## The densities of states near the Fermi level of crystals of space group I4/mmm

Calculated densities of states near the Fermi level are given for 14 crystals of space group I4/mmm. The calculations were done with LAK in VASP. For the structures, an earlier relaxation with r2SCAN was used. The column of mean atomic mass comes from the formula, not from the calculations.

```
crystal       DOS within 0.2 eV of the Fermi level (states/eV per atom)  mean atomic mass (u)
Sr2Ti2Bi2OF2                                                      0.417                 82.55
SrCu2Ge2                                                          0.306                 71.99
Sr2Ti2P2OF2                                                       0.380                 42.99
Ti3Mo2N5                                                          0.499                 40.55
CoAuSn                                                            0.595                124.87
TiNb2N3                                                           0.469                 45.95
ZrRu2Si2                                                          0.326                 69.91
Ca2HgH6                                                           0.051                 31.87
InSe                                                              0.129                 96.90
Ti3Ru4                                                            0.967                 78.27
Ga2TeS2                                                           0.662                 66.23
Ta3Cu2                                                            0.485                133.99
Ta2Nb2CN3                                                         0.454                 75.22
CuF                                                               0.426                 41.27
```

The density of states near the Fermi level ranges from 0.051 states/eV per atom for Ca2HgH6 to 0.967 states/eV per atom for Ti3Ru4. In this table, no clear relation is seen between density of states near the Fermi level and mean atomic mass.